**The bulk modulus, Young's modulus and density of crystals of space group Fm-3m that contain magnesium**

The following table holds results for 7 crystals of space group Fm-3m that contain magnesium, namely their bulk modulus, Young's modulus and density. These were computed with PBEsol in VASP.

| crystal | bulk modulus (GPa) | Young's modulus (GPa) | density (g/cm³) |
|---|---|---|---|
| Ca2MgSO6 | 160.91 | 254.4 | 3.93 |
| Sr2MgSO6 | 150.75 | 251.8 | 5.13 |
| Ba2MgSO6 | 137.69 | 194.2 | 6.05 |
| Ba2MgTeO6 | 125.21 | 197.8 | 6.52 |
| K2CaMgF6 | 63.11 | 83.7 | 2.90 |
| Mg2Sc6C | 63.06 | 72.6 | 2.86 |
| LiMg3 | 32.10 | 46.1 | 1.56 |

Across most of the table, the crystals with a higher Young's modulus are also the ones with a higher bulk modulus. Ba2MgSO6 and Ba2MgTeO6 are one counterexample. The Young's modulus of Ba2MgTeO6 (197.8 GPa) is higher than that of Ba2MgSO6 (194.2 GPa), but the bulk modulus of Ba2MgTeO6 (125.21 GPa) is lower than that of Ba2MgSO6 (137.69 GPa).